Here are 10 crystals with the Heusler structure. The columns show density, lattice parameter a and density of states near the Fermi level. These are calculated values. The method is AM05, and the program is Quantum ESPRESSO. The mean atomic mass is known from the formula alone. The calculations do not produce it.

```
crystal	mean atomic mass (u)	density (g/cm³)	a (Å)	DOS within 0.2 eV of the Fermi level (states/eV per atom)
Li2InSn	61.9	5.393	6.729	0.29
Al2CoAg	55.2	6.813	5.993	0.57
NbMn2Al	57.4	7.351	5.921	0.78
CaCdPd2	91.3	8.258	6.648	0.44
NbAlRu2	80.5	9.344	6.117	0.08
CaCdAu2	136.6	11.125	6.884	0.38
CuRh2Sn	97.0	11.237	6.121	0.39
CdRh2Sn	109.2	11.350	6.347	0.60
YInAu2	149.4	12.137	6.890	0.40
NbAlW2	121.9	12.866	6.314	0.86
```

Among these crystals, YInAu2 has the largest lattice parameter a. NbMn2Al has the smallest one. The lattice parameter a and the mean atomic mass tend to rise together. A larger lattice parameter a usually comes with a higher mean atomic mass. Some crystals may not follow.

Not every pair fits. Li2InSn has the larger lattice parameter a, 6.729 Å compared with 6.121 Å for CuRh2Sn. Its mean atomic mass, 61.9 u, is lower than the 97.0 u of CuRh2Sn. Group the crystals by whether they contain aluminium. The 4 that do average 6.086 Å in lattice parameter a. The others average 6.603 Å.